### Computed density and volume per atom of selected crystals that contain zirconium

The table below lists the density and volume per atom of 8 crystals that contain zirconium. All values were calculated with LDA in ABINIT 10.8.3. Volumes calculated with LDA are usually a little smaller than measured volumes. The densities are correspondingly slightly too high.

| crystal | structure | density (g/cm³) | volume per atom (Å³) |
|---|---|---|---|
| ZrInNi2 | Heusler | 9.157 | 14.66 |
| SrZr2PbO6 | Fm-3m | 6.899 | 13.80 |
| ZrAlNi2 | Heusler | 7.252 | 13.49 |
| ZrGaNi2 | Heusler | 8.675 | 13.32 |
| ZrTaC2 | R-3m | 10.674 | 11.52 |
| ZrB2 | P6/mmm | 6.314 | 9.89 |
| Zr2AlB6 | R-3m | 5.358 | 9.45 |
| ZrSi3O8 | P2/m | 4.796 | 8.76 |

At the two ends of the range in volume per atom are ZrInNi2, with 14.66 Å³, and ZrSi3O8, with 8.76 Å³. In most cases, a higher density goes together with a larger volume per atom. ZrTaC2 is an exception to this trend: its density is higher than that of SrZr2PbO6 (10.674 g/cm³ against 6.899 g/cm³), yet its volume per atom is smaller (11.52 Å³ against 13.80 Å³). The density of a crystal is its mean atomic mass divided by its volume per atom. With the mass in u and the volume in Å³, multiplying by 1.6605 gives the density in g/cm³.